**Calculated electron affinity, band gap and ionisation energy of films with (11-20) faces**

The table lists the electron affinity, band gap and ionisation energy of 18 films with (11-20) faces, calculated with PBE+D3(BJ) in GPAW 26.7.0. The calculations were performed on structures relaxed beforehand with PBEsol.

\begin{tabular}{lrrrrr}
\hline
crystal & crystal structure & film & electron affinity (eV) & band gap (eV) & ionisation energy (eV) \\
\hline
Ca2BrCl3(11-20) & P-6m2 & 7.1 Å & 1.999 & 4.1 & 6.136 \\
AlInAsP(11-20) & R3m & 16.3 Å & 3.952 & 0.9 & 4.875 \\
CdZnS2(11-20) & P3m1 & 7.9 Å & 3.919 & 2.2 & 6.121 \\
SrBiSbO6(11-20) & P312 & 8.2 Å & 5.848 & 0.9 & 6.787 \\
MgHg2SeS2(11-20) & P3m1 & 8.4 Å & 4.432 & 1.3 & 5.741 \\
BeCdSeS(11-20) & R3m & 7.7 Å & 3.684 & 2.4 & 6.052 \\
AlGa2As2P(11-20) & P3m1 & 7.9 Å & 4.123 & 1.1 & 5.215 \\
AlInSbAs(11-20) & R3m & 8.6 Å & 4.001 & 0.9 & 4.904 \\
AlGa2SbAs2(11-20) & P3m1 & 8.2 Å & 4.051 & 0.8 & 4.893 \\
K2BrCl(11-20) & R-3m & 9.0 Å & 1.573 & 4.1 & 5.669 \\
InBP2(11-20) & R3m & 3.6 Å & 4.170 & 1.2 & 5.373 \\
GaAlP2(11-20) & P3m1 & 7.7 Å & 3.789 & 1.8 & 5.630 \\
AlInP2(11-20) & R3m & 6.0 Å & 4.766 & 0.6 & 5.350 \\
RbKCl2(11-20) & R-3m & 6.8 Å & 1.488 & 4.1 & 5.558 \\
In2SbAs(11-20) & R3m & 8.9 Å & 3.756 & 0.8 & 4.591 \\
GaIn2AsN2(11-20) & P3m1 & 3.6 Å & 3.543 & 1.6 & 5.139 \\
GaInBiSb(11-20) & R3m & 9.1 Å & 3.878 & 0.5 & 4.332 \\
GaSb(11-20) & wurtzite & 8.6 Å & 3.621 & 1.0 & 4.622 \\
\hline
\end{tabular}

A higher ionisation energy is, for most entries, accompanied by a larger band gap. The trend does not hold for SrBiSbO6(11-20) and RbKCl2(11-20). Although the ionisation energy of SrBiSbO6(11-20), 6.787 eV, is higher than that of RbKCl2(11-20), 5.558 eV, the band gap of SrBiSbO6(11-20) (0.9 eV) is smaller than that of RbKCl2(11-20) (4.1 eV). AlInP2(11-20) and GaSb(11-20) form another such case. With 5.350 eV, AlInP2(11-20) has a higher ionisation energy than GaSb(11-20) with 4.622 eV, but its band gap is smaller, at 0.6 eV against 1.0 eV. Separating the 3 crystals that contain chlorine from the others gives mean band gaps of 4.1 eV and 1.2 eV, respectively. K2BrCl(11-20) and GaAlP2(11-20) have nearly the same ionisation energy (5.669 eV and 5.630 eV) but clearly different band gaps (4.1 eV and 1.8 eV).